Below are 15 phosphorus-doped crystals. The columns give their substitution energy and maximum atomic spin moment. These values come from r2SCAN calculations in VASP.

| crystal | crystal structure | defect | substitution energy (eV) | max. spin moment of an atom (μB) |
|---|---|---|---|---|
| Ti3CrN4 | P4/mmm | P-doped, cell of 32 atoms | 4.29 | 2.81 |
| CrSi2 | P6_422 | P-doped, cell of 27 atoms | 0.96 | 0.64 |
| CuPb2TeO6 | I4/m | P-doped, cell of 50 atoms | 4.70 | 0.62 |
| SiGeO4 | C222_1 | P-doped, cell of 24 atoms | 5.34 | 0.39 |
| GeSn3O8 | Pmmm | P-doped, cell of 24 atoms | 6.31 | 0.36 |
| Y2TaNbO8 | C2 | P-doped, cell of 24 atoms | 7.75 | 0.34 |
| TiSn3S8 | R-3m | P-doped, cell of 24 atoms | 2.19 | 0.33 |
| Li2O | antifluorite | P-doped, cell of 48 atoms | 7.84 | 0.33 |
| AlAgO2 | R-3m | P-doped, cell of 52 atoms | 7.21 | 0.33 |
| MgSe | wurtzite | P-doped, cell of 48 atoms | 3.17 | 0.30 |
| Mg2CdSe3 | Cc | P-doped, cell of 36 atoms | 2.98 | 0.30 |
| AlInO3 | P6_3/mmc | P-doped, cell of 30 atoms | 7.76 | 0.29 |
| KS | P-62m | P-doped, cell of 36 atoms | 1.96 | 0.29 |
| PbTiO3 | P4mm | P-doped, cell of 40 atoms | 1.52 | 0.19 |
| HfSiC2 | P3m1 | P-doped, cell of 32 atoms | 1.99 | 0.14 |

The largest maximum atomic spin moment belongs to P-doped Ti3CrN4, with 2.81 μB. The smallest belongs to P-doped HfSiC2, with 0.14 μB. There is no clear trend of the maximum atomic spin moment with the substitution energy in this table. Split the table by whether the crystals contain titanium. The 3 that do have a mean maximum atomic spin moment of 1.11 μB. The rest have 0.36 μB. The defects are neutral. Their energies are for atoms exchanged with the pure elements.